## Calculated density of states near the Fermi level, mean nearest-neighbour distance and work function for films that contain zirconium

For 9 films that contain zirconium I calculated the density of states near the Fermi level, mean nearest-neighbour distance and work function with r2SCAN in the unnamed plane-wave code. The results are in the table that follows.

| crystal | crystal structure | film | DOS within 0.2 eV of the Fermi level (states/eV per atom) | mean nearest-neighbour distance (Å) | work function (eV) |
|---|---|---|---|---|---|
| Zr4AgAu(110) | P4/mmm | 4.6 Å | 1.25 | 2.84 | 3.98 |
| Zr2Cu(001) | – | 11 Å, Zr at the surface | 1.60 | 2.82 | 3.85 |
| ZrTaIr2Si2(100) | Pmn2_1 | 7.8 Å | 0.62 | 2.45 | 4.57 |
| Zr2AlC(11-20) | P6_3/mmc | 4.9 Å | 0.80 | 2.32 | 3.43 |
| ZrC(110) | rock salt | 11.6 Å | 0.32 | 2.28 | 3.44 |
| Zr2HfN3(10-10) | – | 8 Å, Hf at the surface | 0.35 | 2.22 | 3.87 |
| ZrO(10-11) | P-62m | 7.8 Å | 0.29 | 2.12 | 3.16 |
| ZrTa2C3(10-10) | P-3m1 | 8.3 Å | 0.28 | 2.08 | 4.53 |
| Zr2Ta3C5(110) | – | 8 Å, Zr at the surface | 0.24 | 2.06 | 3.08 |

Of all entries, Zr2Cu(001) shows the highest density of states near the Fermi level (1.60 states/eV per atom), while Zr2Ta3C5(110) shows the lowest density of states near the Fermi level (0.24 states/eV per atom). Crystals with a higher density of states near the Fermi level tend to have a larger mean nearest-neighbour distance as well, though not in every case. Not every crystal fits. Compared with Zr4AgAu(110), Zr2Cu(001) has a higher density of states near the Fermi level (1.60 states/eV per atom versus 1.25 states/eV per atom) but a smaller mean nearest-neighbour distance (2.82 Å versus 2.84 Å).